Using PBE as implemented in SIESTA, the band gap and ionisation energy were calculated for 6 films with (110) faces. The results are shown below.

```
crystal,crystal structure,film,band gap (eV),ionisation energy (eV)
V2Cd2O7(110),C2/m,16.6 Å,2.538,7.005
ZrO2(110),I4_1/amd,5.7 Å,3.821,6.581
AgGaS2(110),I-42d,4.1 Å,2.613,6.296
ZnS(110),–,"10 Å, S at the surface",2.554,6.003
CdS(110),zinc blende,10.5 Å,1.721,5.875
InP(110),zinc blende,6.3 Å,0.759,5.080
```

On the whole, a larger band gap goes with a higher ionisation energy in this table. Not every pair follows this. Although AgGaS2(110) has a larger band gap than V2Cd2O7(110) (2.613 eV against 2.538 eV), its ionisation energy is lower (6.296 eV against 7.005 eV). In this set, no crystal has an ionisation energy above that of V2Cd2O7(110) (7.005 eV), and none has one below that of InP(110) (5.080 eV).